## Maximum atomic spin moment and maximum gap near the Fermi level for a set of point defects in crystals that contain sodium

The table below lists the maximum atomic spin moment and maximum gap near the Fermi level of 12 point defects in crystals that contain sodium, all calculated with PBEsol in SIESTA. The crystal structures used here had been relaxed beforehand with r2SCAN.

| crystal | crystal structure | defect | max. spin moment of an atom (μB) | max. gap near the Fermi level (eV) |
|---|---|---|---|---|
| BaNaZrNbO6 | F-43m | O interstitial, cell of 31 atoms | 1.344 | 0.631 |
| NaCrSe2 | R-3m | 14.3% Mg | 2.985 | 0.779 |
| Na3AsSe3 | R3c | Ge-doped, cell of 28 atoms | 0.347 | 0.871 |
| Na2TaO3 | C2/m | Pb-doped, cell of 36 atoms | 0.142 | 1.268 |
| Na3CaYSe4 | P-43m | Ti-doped, cell of 36 atoms | 0.952 | 1.657 |
| Na4AgCl5 | Immm | Te-doped, cell of 30 atoms | 0.424 | 2.114 |
| K3NaCr2O8 | P-3m1 | Sr-doped, cell of 28 atoms | 0.538 | 2.742 |
| Cs2NaLaCl6 | Fm-3m | Te-doped, cell of 30 atoms | 0.788 | 3.183 |
| NaLaZr2O6 | Imm2 | Na-on-La antisite, cell of 40 atoms | 0.327 | 3.627 |
| Na2TaNbO6 | C2 | Na vacancy (site 2 of 2), cell of 29 atoms | 0.142 | 3.739 |
| Na2MoO4 | spinel | Na vacancy, cell of 27 atoms | 0.111 | 4.266 |
| Na2SO4 | Fddd | Na vacancy, cell of 41 atoms | 0.086 | 5.303 |

The maximum atomic spin moment ranges from 0.086 μB for the Na vacancy in Na2SO4 to 2.985 μB for NaCrSe2 with 14.3% Mg. The maximum gap near the Fermi level and the maximum atomic spin moment run roughly against each other: a larger maximum gap near the Fermi level usually comes with a smaller maximum atomic spin moment. Te-doped Cs2NaLaCl6 and Pb-doped Na2TaO3 show that the rule can fail. The maximum gap near the Fermi level is larger for Te-doped Cs2NaLaCl6 (3.183 eV) than for Pb-doped Na2TaO3 (1.268 eV), whereas the maximum atomic spin moment is larger for Te-doped Cs2NaLaCl6 (0.788 μB) than for Pb-doped Na2TaO3 (0.142 μB). Another case of this kind is Ti-doped Na3CaYSe4 compared with Ge-doped Na3AsSe3. Although the maximum gap near the Fermi level of Ti-doped Na3CaYSe4 (1.657 eV) is larger than that of Ge-doped Na3AsSe3 (0.871 eV), the maximum atomic spin moment of Ti-doped Na3CaYSe4 (0.952 μB) is larger than that of Ge-doped Na3AsSe3 (0.347 μB). If we separate the 3 crystals that contain selenium from the others, their mean maximum atomic spin moment is 1.428 μB against 0.434 μB.